Bulk modulus, volume per atom and shear modulus for a set of crystals that contain tellurium

The values of bulk modulus, volume per atom and shear modulus below were calculated, not measured. They cover 12 crystals that contain tellurium and were obtained with PET-MAD-S 1.6 in UPET 0.3.1.

<table>
<tr><th>crystal</th><th>bulk modulus (GPa)</th><th>volume per atom (Å³)</th><th>shear modulus (GPa)</th></tr>
<tr><td>Pb4TeSe3 (R3m)</td><td>20.84</td><td>31.83</td><td>10.4</td></tr>
<tr><td>NaGaTe2 (I4/mcm)</td><td>25.48</td><td>28.98</td><td>10.9</td></tr>
<tr><td>Mg4PTe2Br (Pmm2)</td><td>29.54</td><td>30.78</td><td>11.0</td></tr>
<tr><td>Li3SbTe4 (Cmmm)</td><td>35.57</td><td>25.56</td><td>19.8</td></tr>
<tr><td>CdPbTe2 (Pmn2_1)</td><td>36.04</td><td>32.70</td><td>11.8</td></tr>
<tr><td>HgCdTe2 (Pmn2_1)</td><td>38.79</td><td>35.40</td><td>13.5</td></tr>
<tr><td>Mg3CdTe3S (Pmm2)</td><td>40.73</td><td>30.88</td><td>14.6</td></tr>
<tr><td>Cu2AuAsTe4 (P-42m)</td><td>52.95</td><td>28.19</td><td>11.0</td></tr>
<tr><td>Zn3Cd5Te2Se2S4 (Cm)</td><td>53.43</td><td>26.09</td><td>19.1</td></tr>
<tr><td>Ge8Te4Se3S (C2/m)</td><td>55.26</td><td>24.22</td><td>36.7</td></tr>
<tr><td>GaCuTeS (Cc)</td><td>63.67</td><td>22.66</td><td>29.5</td></tr>
<tr><td>IrTeSe (Pmn2_1)</td><td>106.84</td><td>21.96</td><td>46.1</td></tr>
</table>

The shear modulus and the volume per atom tend to move in opposite directions. The tendency does not hold for HgCdTe2 and NaGaTe2. HgCdTe2 has a higher shear modulus (13.5 GPa vs. 10.9 GPa). Its volume per atom is nonetheless larger (35.40 Å³ vs. 28.98 Å³). The largest volume per atom belongs to HgCdTe2. The smallest belongs to IrTeSe. Averaged over the 4 crystals that contain cadmium, the volume per atom is 31.27 Å³. The remaining crystals give 26.77 Å³.